Calculated band gaps of crystals that contain zinc

Below are the band gaps of 15 crystals that contain zinc, obtained from HSE06@PBE calculations in GPAW. All structures were first relaxed with PBE and then used for these calculations. The column of mean atomic mass is fixed by the composition and does not depend on the calculations.

| crystal | mean atomic mass (u) | band gap (eV) |
|---|---|---|
| Ba3ZnP2Te (P4/mmm) | 95 | 0.9 |
| BaZn4Pb7S12 (Pm) | 93 | 1.9 |
| ZnIn4HgS8 (F-43m) | 70 | 1.6 |
| ZnBeSe2 (P3m1) | 58 | 3.1 |
| ZnHgF4 (I4_1/amd) | 57 | 3.6 |
| Zn3P2 (P4_2/nmc) | 52 | 1.0 |
| ZnS (P3m1) | 49 | 3.2 |
| Zn2SnO4 (Pbam) | 45 | 2.7 |
| Mg2ZnCdS4 (Pm) | 44 | 3.2 |
| MgZn2S3 (P3m1) | 42 | 3.3 |
| Li2ZnSnS4 (Pmn2_1) | 41 | 2.8 |
| ZnSeO4 (P2/c) | 35 | 2.0 |
| MgZn2O3 (Cc) | 34 | 3.2 |
| CaZnF4 (I4_1/a) | 30 | 7.5 |
| Mg3ZnO4 (Pm-3m) | 25 | 4.0 |

Ordered by mean atomic mass, the crystals fall roughly into the reverse order of band gap. Compared with ZnSeO4, ZnHgF4 has a higher mean atomic mass (57 u against 35 u) but a larger band gap (3.6 eV against 2.0 eV), contrary to the trend. No crystal in the table exceeds CaZnF4 in band gap, at 7.5 eV, and none falls below Ba3ZnP2Te, at 0.9 eV.